Below are 12 aluminium vacancies with their defect formation energy and density of states near the Fermi level, all calculated with PBE using Quantum ESPRESSO 7.5.

\begin{tabular}{lrrrr}
\hline
crystal & crystal structure & defect & defect formation energy (eV) & DOS within 0.4 eV of the Fermi level (states/eV per atom) \\
\hline
Ti4AlGeC2 & P-6m2 & Al vacancy, −1.2\% biaxial strain in the (0001) plane, cell of 31 atoms & 2.987 & 0.52 \\
Al5Cu3 & Pmm2 & Al vacancy (site 2 of 4), cell of 31 atoms & 0.225 & 0.34 \\
AlCu & R-3m & Al vacancy, cell of 31 atoms & 1.147 & 0.35 \\
Al5GaAs5P & P3m1 & Al vacancy (site 5 of 5), cell of 35 atoms & 1.255 & 0.36 \\
AlIn6 & C2/m & Al vacancy, cell of 34 atoms & -0.197 & 0.47 \\
Al3CoPtRh & P4mm & Al vacancy (next to 4 Pt and 4 Rh), cell of 23 atoms & 1.631 & 0.39 \\
Al4Ni & R-3m & Al vacancy (3-fold site), cell of 34 atoms & 1.474 & 0.43 \\
Zr10Al6O & P-31m & Al vacancy, cell of 33 atoms & 2.161 & 0.87 \\
TiAlNi2 & Heusler & Al vacancy, cell of 31 atoms & 3.226 & 0.81 \\
Nb6AlSb & Pm-3 & Al vacancy, cell of 31 atoms & 4.294 & 1.14 \\
Nb2AlC & P6\_3/mmc & Al vacancy, −0.75\% biaxial strain in the (0001) plane, cell of 31 atoms & 3.252 & 0.47 \\
Al3NiRu & I4mm & Al vacancy (next to 2 Al, 4 Ni and 4 Ru), cell of 24 atoms & 2.978 & 0.38 \\
\hline
\end{tabular}

Crystals with a higher density of states near the Fermi level mostly have a higher defect formation energy. The Al vacancy in AlIn6 breaks this tendency: its density of states near the Fermi level is higher than that of the Al vacancy in Al3NiRu (0.47 states/eV per atom against 0.38 states/eV per atom), yet its defect formation energy is lower (-0.197 eV against 2.978 eV). The Al vacancy in Nb6AlSb has the highest density of states near the Fermi level in the table, 1.14 states/eV per atom. The Al vacancy in Al5Cu3 has the lowest density of states near the Fermi level, 0.34 states/eV per atom. Each defect is neutral, and its energy is taken for atoms exchanged with the pure elements.